# Results for point defects in crystals that contain oxygen: distance to the site's neighbours and maximum gap near the Fermi level

This table collects our r2SCAN results for the distance to the site's neighbours and maximum gap near the Fermi level of 8 point defects in crystals that contain oxygen. We run all calculations in the unnamed code.

\begin{tabular}{lrrrr}
\hline
crystal & crystal structure & defect & mean distance to neighbours (Å) & max. gap near the Fermi level (eV) \\
\hline
BiVO4 & I4\_1/amd & Ti-doped, cell of 36 atoms & 1.82 & 2.5 \\
BaNiO2 & Cmcm & 25\% Al & 1.85 & 0.8 \\
TiO2 & P6\_422 & 16.7\% F & 1.96 & 3.6 \\
Ta2O5 & Pmmn & 25\% Sn & 2.05 & 2.7 \\
GeO2 & rutile & Te-doped, cell of 24 atoms & 2.09 & 1.0 \\
MgO & rock salt & 12.5\% Nb & 2.22 & 3.8 \\
LaYO3 & P-3m1 & 4.17\% F & 2.38 & 4.3 \\
ScTaO4 & C2/c & La-doped, cell of 24 atoms & 2.43 & 4.3 \\
\hline
\end{tabular}

We see distance to the site's neighbours and maximum gap near the Fermi level move together in most rows: a crystal with a larger distance to the site's neighbours usually has a larger maximum gap near the Fermi level. The tendency does not hold for Te-doped GeO2 and TiO2 with 16.7% F. Although Te-doped GeO2 has the larger distance to the site's neighbours of the two, 2.09 Å against 1.96 Å, its maximum gap near the Fermi level of 1.0 eV is smaller than the 3.6 eV of TiO2 with 16.7% F.